The following table gives the density of states near the Fermi level and volume per atom of 19 crystals of three elements. The values are results of LDA calculations carried out in SIESTA 5.4.2.

```
crystal            DOS within 0.2 eV of the Fermi level (states/eV per atom)  volume per atom (Å³)
ZnSnAs2 (R3m)                                                          0.061                 24.82
In2AsN (P3m1)                                                          0.177                 21.04
GeSn4C3 (R3m)                                                          0.188                 18.50
Li2AuPd (Heusler)                                                      0.211                 12.65
Al2NiCu (P4/mmm)                                                       0.214                 11.89
CoPt3Si4 (Pm)                                                          0.264                 13.78
Ta2OsW (Heusler)                                                       0.269                 15.77
Ta2OsMo (Heusler)                                                      0.286                 15.66
ZrInCu2 (Heusler)                                                      0.317                 15.45
TaIrSi2 (Pmc2_1)                                                       0.319                 14.10
VWSi4 (C2/m)                                                           0.320                 12.76
GeSn5C4 (R3m)                                                          0.331                 18.05
NiRu2Si6 (Immm)                                                        0.368                 13.88
LiGa2Ru (Heusler)                                                      0.406                 13.14
ScAlAu2 (Heusler)                                                      0.437                 16.74
SiSbI (P3m1)                                                           0.456                 27.45
Hg2TeSe (R-3m)                                                         0.524                 24.30
HfVO4 (I-4m2)                                                          0.537                 11.91
Pt3Ru3W2 (P-6m2)                                                       0.639                 14.15
```

The density of states near the Fermi level ranges from 0.061 states/eV per atom for ZnSnAs2 to 0.639 states/eV per atom for Pt3Ru3W2. The density of states near the Fermi level and the volume per atom show no evident connection here. The 3 crystals that contain tin have a mean density of states near the Fermi level of 0.193 states/eV per atom, the remainder one of 0.359 states/eV per atom.